Table of band gap and ionisation energy for films that contain sulfur

Calculations with PBE+D4, performed in VASP, provide the band gap and ionisation energy of the 7 films that contain sulfur shown below. The calculations start from structures previously relaxed with PBEsol.

| crystal | crystal structure | film | band gap (eV) | ionisation energy (eV) |
|---|---|---|---|---|
| Na2S(001) | Pnma | 8.3 Å | 1.9 | 3.776 |
| InS(001) | Pnnm | 5.9 Å | 0.8 | 5.438 |
| K3Ca3C3S2O7F3(11-20) | – | 8 Å, S at the surface | 3.4 | 5.532 |
| Cd2SeS(11-20) | R3m | 4.2 Å | 2.0 | 5.790 |
| MgCdSeS(11-20) | R3m | 6.2 Å | 2.3 | 5.953 |
| ZnS(11-20) | wurtzite | 3.8 Å | 3.2 | 6.263 |
| CaSO4(110) | F-43m | 12.0 Å | 4.8 | 7.305 |

At 4.8 eV, CaSO4(110) has the largest band gap in the table, and InS(001), at 0.8 eV, has the smallest. As a rule, though with some exceptions, the ionisation energy is higher for crystals whose band gap is larger. Against this tendency, the ionisation energy of K3Ca3C3S2O7F3(11-20) is lower than that of MgCdSeS(11-20), 5.532 eV as opposed to 5.953 eV, even though K3Ca3C3S2O7F3(11-20) has the larger band gap of the two (3.4 eV as opposed to 2.3 eV).